Here we have 11 point defects in crystals that contain tellurium. Their maximum gap near the Fermi level and substitution energy were computed with PBEsol, using GPAW.

| crystal | crystal structure | defect | max. gap near the Fermi level (eV) | substitution energy (eV) |
|---|---|---|---|---|
| CdHg5Te6 | P1 | Ag-doped, cell of 24 atoms | 0.261 | 0.5 |
| GeBiSbTe4 | – | Hf-doped, sheet, cell of 28 atoms | 0.338 | −0.9 |
| Zn3Cd2Te2Se3 | R3m | P-doped, cell of 30 atoms | 0.470 | 1.4 |
| BiSbTe3 | – | Cl-doped, sheet, cell of 20 atoms | 0.496 | −0.4 |
| Zn2TeSe | P-4m2 | Bi-doped, cell of 32 atoms | 0.505 | 2.1 |
| BiSb3Te3S3 | – | Mg-doped, sheet, cell of 20 atoms | 0.620 | −1.1 |
| Mg3Ag2Te4 | P-43m | Se-doped, cell of 36 atoms | 0.802 | −0.5 |
| MoTeS | – | Br-doped, sheet, cell of 36 atoms | 0.945 | 0.4 |
| Mg4TeSe3 | P-43m | Sb-doped, cell of 32 atoms | 1.094 | 3.2 |
| MgCdTe2 | P-4m2 | Li-doped, cell of 32 atoms | 1.465 | 1.0 |
| MgZnTe2 | P-4m2 | Cd-doped, cell of 32 atoms | 1.528 | 0.0 |

The maximum gap near the Fermi level and the substitution energy appear to vary independently across this table. A note on conventions: the defects are neutral, and atoms are exchanged with the pure elements.